**Calculated defect formation energy, maximum shift of a host atom and gap between filled and empty levels for point defects in crystals that contain tungsten**

For this comparison I took 9 point defects in crystals that contain tungsten and calculated their defect formation energy, maximum shift of a host atom and gap between filled and empty levels with PBE+D3(BJ), using the unnamed code.

```
crystal,crystal structure,defect,defect formation energy (eV),max. shift of a host atom (Å),gap between filled and empty levels (eV)
WMoSeS3,P3m1,"O interstitial, cell of 25 atoms",1.6,0.7,0.593
W4SeS7,P3m1,"W vacancy (site 4 of 4), cell of 47 atoms",6.4,0.1,0.000
W2SeS3,P3m1,"S vacancy (site 3 of 3), cell of 23 atoms",3.6,0.0,0.290
WMoSe3S,Cm,"Se interstitial, cell of 25 atoms",3.2,1.0,0.325
W2Mo2Se7S,Cm,"Li interstitial, cell of 25 atoms",-0.5,0.1,0.000
WMo3SeS7,P3m1,"S-on-W antisite, cell of 48 atoms",5.6,0.1,0.195
WMo3Se6S2,P3m1,"Se vacancy (site 4 of 6), cell of 35 atoms",2.9,0.0,0.378
WSe2,P6_3/mmc,"Cu interstitial, cell of 25 atoms",2.1,0.2,0.000
WSeS,Pm,"Se vacancy (site 2 of 4), cell of 23 atoms",3.1,0.1,0.289
```

Here the defect formation energy and the gap between filled and empty levels appear to go their own ways. The defects carry no charge, and their energies refer to atoms exchanged with the pure elements.